7 crystals of space group Pm that contain arsenic. Columns: mean nearest-neighbour distance, minimum direct gap and lattice parameter b. Values calculated with LDA, run in VASP.

| crystal | mean nearest-neighbour distance (Å) | minimum direct gap (eV) | b (Å) |
|---|---|---|---|
| Al7GaAs8 | 2.441 | 1.3 | 3.9900 |
| AlGaAsP | 2.367 | 1.3 | 3.9075 |
| B2SbAs | 2.100 | 0.8 | 3.5234 |
| YAlGa2As4 | 2.462 | 0.7 | 4.0492 |
| AlIn7As2P6 | 2.490 | 0.6 | 4.1294 |
| Al2InBAs4 | 2.283 | 0.5 | 3.8557 |
| GaInAsP | 2.407 | 0.4 | 4.0342 |

Where the mean nearest-neighbour distance is larger, the lattice parameter b is mostly larger too. Al7GaAs8 and GaInAsP go against the trend. Mean nearest-neighbour distance: 2.441 Å and 2.407 Å. Lattice parameter b: 3.9900 Å and 4.0342 Å, so the lattice parameter b of Al7GaAs8 is smaller. Mean lattice parameter b: 4.0237 Å for the 3 crystals that contain phosphorus, 3.8546 Å for the others. Of all entries, AlIn7As2P6 has the largest lattice parameter b and B2SbAs the smallest (4.1294 Å and 3.5234 Å).